## Sheets that contain antimony compared by layer spacing, minimum direct gap and mean nearest-neighbour distance

This table covers 20 sheets that contain antimony. It shows layer spacing, minimum direct gap and mean nearest-neighbour distance. Each value is an r2SCAN+D3(BJ) result from the unnamed code.

| crystal | form | layer spacing (Å) | minimum direct gap (eV) | mean nearest-neighbour distance (Å) |
|---|---|---|---|---|
| Sb4Te3Se2S | 3 layers | 9.99 | 0.36 | 2.880 |
| InSbTe2Se | 2 layers | 10.00 | 0.49 | 2.922 |
| Sb4Se3S3 | 3 layers | 9.72 | 0.51 | 2.667 |
| ScSbTe2Se | 2 layers | 10.03 | 0.53 | 2.851 |
| Sb6Te4Se4S | 2 layers | 9.98 | 0.59 | 2.877 |
| In2Bi2Sb2Te9 | 2 layers | 10.33 | 0.60 | 2.975 |
| Sb2Te3 | 2 layers | 10.36 | 0.63 | 3.027 |
| BiSb5Te9 | 2 layers | 10.41 | 0.67 | 3.025 |
| Bi2Sb4Te9 | 2 layers | 10.44 | 0.71 | 3.035 |
| Bi2Sb2Te5Se | 2 layers | 10.38 | 0.72 | 3.025 |
| Bi3SbTe3Se3 | 2 layers | 10.13 | 0.74 | 2.909 |
| Bi4Sb2Te9 | 2 layers | 10.46 | 0.78 | 3.052 |
| Bi3SbTe6 | 2 layers | 10.51 | 0.83 | 3.054 |
| Bi5SbTe9 | 2 layers | 10.49 | 0.84 | 3.070 |
| SiSbTe3 | 4 layers | 7.14 | 0.88 | 2.592 |
| GeSbTe3 | 2 layers | 7.19 | 0.95 | 2.654 |
| InSbSe3 | 2 layers | 9.52 | 0.95 | 2.758 |
| BiSbTeSe2 | parallel, Se over Se | 10.88 | 1.17 | 2.896 |
| SbSe2 | 4 layers | 5.04 | 1.21 | 2.513 |
| SbS2 | 2 layers | 5.20 | 1.48 | 2.307 |

In most cases, the layer spacing is larger when the mean nearest-neighbour distance is larger. This is a tendency, not a law. Sb2Te3 goes against this. Its mean nearest-neighbour distance is larger than that of BiSbTeSe2, 3.027 Å against 2.896 Å. Yet its layer spacing is smaller: 10.36 Å against 10.88 Å.

Sb4Se3S3 and GeSbTe3 have nearly the same mean nearest-neighbour distance, 2.667 Å and 2.654 Å. Their layer spacing differs clearly: 9.72 Å against 7.19 Å. At the top of the range is Bi5SbTe9, with the largest mean nearest-neighbour distance: 3.070 Å. At the bottom is SbS2, with 2.307 Å.